Crystals that contain selenium: band gaps

We consider here 10 crystals that contain selenium, whose band gaps were computed with PBE0@PBE in GPAW and are listed in the table that follows. The calculations start from structures that had been relaxed with rev-vdW-DF2. The column giving the mean atomic mass is derived from the formula, not from the calculations.

```
crystal     structure  band gap (eV)  mean atomic mass (u)
Mo4TeSe5S2       P3m1           1.31                 80.86
GeSnSeS        P2_1/m           1.60                 75.59
GeSnSe2        P2_1/m           1.62                 87.32
HfPtSe2S2        P3m1           1.64                 99.27
Pb2SeS           Amm2           1.79                131.36
WSeS             P3m1           1.89                 98.29
WMoSe4          P-6m2           2.01                 99.28
WMoSe4             Cc           2.05                 99.28
W3MoSe3S5          Pm           2.07                 87.06
PbSeO3         P2_1/m           4.67                 66.83
```

Within this table, the band gap and the mean atomic mass show no clear relation to one another.